# Calculated band gaps of crystals that contain germanium

The table lists the band gaps of 13 crystals that contain germanium, calculated with mBJ in VASP 6.6.1. The crystal structures were relaxed beforehand with PBEsol. The mean atomic mass is given by the composition alone and requires no calculation of the crystal.

| crystal | mean atomic mass (u) | band gap (eV) |
|---|---|---|
| Ge4SnTe5 (Cm) | 104.72 | 0.3 |
| MgGeAs2 (Pna2_1) | 61.69 | 1.6 |
| SiGeAs2O (P2_1) | 53.31 | 1.2 |
| SiGe2PbN4O2 (P1) | 46.86 | 2.7 |
| Zn3In2GeO8 (Cm) | 44.74 | 2.5 |
| Ge5SnN8 (Pm) | 42.42 | 2.8 |
| ZrHfSiGeO8 (I-4) | 41.54 | 5.5 |
| Si2GeSnO8 (Immm) | 31.29 | 4.1 |
| ScNbSiGeO8 (I-4m2) | 30.55 | 4.0 |
| Mg3ZnGe2O8 (P-3m1) | 29.40 | 4.9 |
| Mg4SiGe3N8 (P1) | 28.45 | 4.6 |
| Al2SiGeO7 (Cm) | 24.24 | 5.4 |
| Li4SiGeO6 (Cm) | 18.71 | 6.5 |

The band gap ranges from 0.3 eV for Ge4SnTe5 to 6.5 eV for Li4SiGeO6. A larger band gap tends to go with a lower mean atomic mass, although not in every case. ZrHfSiGeO8 has a larger band gap than Mg4SiGe3N8 (5.5 eV against 4.6 eV), yet its mean atomic mass is higher, at 41.54 u against 28.45 u. Of the entries, 8 contain silicon. Their band gap averages 4.2 eV, against 2.4 eV for the others.